We calculated the volume per atom, density, bulk modulus and transverse speed of sound of 8 crystals that contain tin with MACE-MPA-0+D3(BJ) in MACE. The table gives the values.

```
crystal,structure,volume per atom (Å³),density (g/cm³),bulk modulus (GPa),transverse speed of sound (km/s)
Li2SnS3,Cmc2_1,21.26,2.978,36.9,2.3
Ga8GeSnO16,P-1,11.45,5.606,146.5,3.5
LaTaSn2O6,C2/m,15.45,7.021,91.4,2.3
SiSn2PbO8,C2,13.84,6.004,101.0,2.2
Zn2Sn2AsP3,C2,23.20,4.796,77.1,2.6
HfGe2SnO8,Cmm2,10.94,7.216,194.8,3.8
Sn4TeSeS6,R3m,24.24,4.988,45.2,2.3
MgZnSnO4,Pmc2_1,11.77,5.489,94.0,2.9
```

The bulk modulus ranged from 36.9 GPa for Li2SnS3 to 194.8 GPa for HfGe2SnO8, so these two crystals had the lowest and the highest bulk modulus in the set. Crystals with a larger volume per atom mostly had a lower bulk modulus.

Comparing SiSn2PbO8 with MgZnSnO4 went against the tendency: the volume per atom of SiSn2PbO8 was larger (13.84 Å³ against 11.77 Å³), yet its bulk modulus was higher (101.0 GPa against 94.0 GPa). Averaged over the 5 crystals that contain oxygen, the bulk modulus was 125.5 GPa. For the other crystals, the mean was 53.1 GPa.